## Table of minimum direct gap and effective hole mass for crystals of three elements

Below are calculated values of minimum direct gap and effective hole mass for 6 crystals of three elements. The calculations used PW91 in FLEUR MaX-R8.1. All calculations start from structures that had been relaxed with r2SCAN.

| crystal | minimum direct gap (eV) | hole mass (mₑ) |
|---|---|---|
| SrClF (P4/nmm) | 5.93 | 1.562 |
| BaClF (P4/nmm) | 5.44 | 1.558 |
| GeClF (P4/nmm) | 2.83 | 0.820 |
| CsPbBr3 (cubic perovskite) | 1.67 | 0.162 |
| RbNbN2 (R-3m) | 1.29 | 0.318 |
| Pb3SeS2 (I4/mmm) | 0.38 | 0.137 |

The minimum direct gap ranges from 0.38 eV for Pb3SeS2 to 5.93 eV for SrClF. Sorting by effective hole mass roughly sorts by minimum direct gap in the same direction. The match is not exact.

RbNbN2 has a larger effective hole mass than CsPbBr3, at 0.318 mₑ against 0.162 mₑ. Yet its minimum direct gap is smaller, at 1.29 eV against 1.67 eV. Split the table into the 3 crystals that contain chlorine and the rest. The mean minimum direct gap is 4.73 eV for the first group and 1.11 eV for the second.